# Worked example: net spin moments per atom of crystals that contain sulfur

Here we look at 13 crystals that contain sulfur. Their net spin moments per atom, given in the table, come from calculations with PBEsol carried out in SIESTA 5.4.2. The crystal structures used here had been relaxed beforehand with another method, PBE. The mean atomic mass is simply obtained from the formula of each crystal, not from the calculations.

| crystal | structure | mean atomic mass (u) | net moment per atom (μB) |
|---|---|---|---|
| KMnS2 | C2/c | 39.5 | 0.500 |
| Fe2SeS | C222 | 55.7 | 0.000 |
| Cs2MnS2 | Ibam | 77.0 | 1.000 |
| MnZn4S5 | P3m1 | 47.7 | 0.500 |
| NbFeS4 | Cmmm | 46.2 | 0.000 |
| MnGe3Se3S | R3m | 67.7 | 0.625 |
| Pt2MoSnS8 | C2/m | 71.8 | 0.117 |
| V4SeS7 | R3m | 42.3 | 0.219 |
| Fe2SeS | P2_1/m | 55.7 | 0.002 |
| FeSbS4 | Cmmm | 51.0 | 0.000 |
| MnS | I-4m2 | 43.5 | 0.000 |
| KTiS2 | R-3m | 37.8 | 0.230 |
| NaFe2S4 | P2/m | 37.6 | 0.428 |

If we split the table, the 5 crystals that contain manganese come to a mean net spin moment per atom of 0.525 μB, and the remaining ones to 0.124 μB. Sorting the crystals by net spin moment per atom leaves the mean atomic mass scattered, so within this table the two are not clearly related.